# Results for films that contain oxygen: ionisation energy and minimum direct gap

For 7 films that contain oxygen, the ionisation energy and minimum direct gap were calculated with PBEsol, using GPAW 26.7.0 with local orbitals. The values are collected below. These values rest on structures relaxed earlier with r2SCAN.

| crystal | crystal structure | film | ionisation energy (eV) | minimum direct gap (eV) |
|---|---|---|---|---|
| ScTaO4(100) | I-4m2 | 3.9 Å | 7.364 | 4.46 |
| Ta2O5(001) | C2/c | 8.0 Å | 8.327 | 2.98 |
| ScOF(010) | P2_1/c | 5.1 Å | 3.953 | 2.78 |
| BiVO4(001) | I4_1/a | 5.8 Å | 7.250 | 2.60 |
| Sb2O3(001) | Pccn | 10.8 Å | 4.842 | 1.87 |
| Ba2YNbO6(110) | Fm-3m | 12.0 Å | 5.265 | 2.56 |
| SiO2(110) | C222_1 | 4.4 Å | 8.117 | 6.08 |

The minimum direct gap and the ionisation energy tend to go together. A larger minimum direct gap usually comes with a higher ionisation energy. This does not hold for ScOF(010) against Ba2YNbO6(110). With 2.78 eV its minimum direct gap is larger than the 2.56 eV of Ba2YNbO6(110), but its ionisation energy is lower: 3.953 eV compared with 5.265 eV.

For BiVO4(001) the minimum direct gap is 2.60 eV and the ionisation energy 7.250 eV. For Ba2YNbO6(110) the minimum direct gap is about the same, 2.56 eV, but the ionisation energy is 5.265 eV. No crystal here has a minimum direct gap above that of SiO2(110), which is 6.08 eV, and none has one below that of Sb2O3(001), which is 1.87 eV.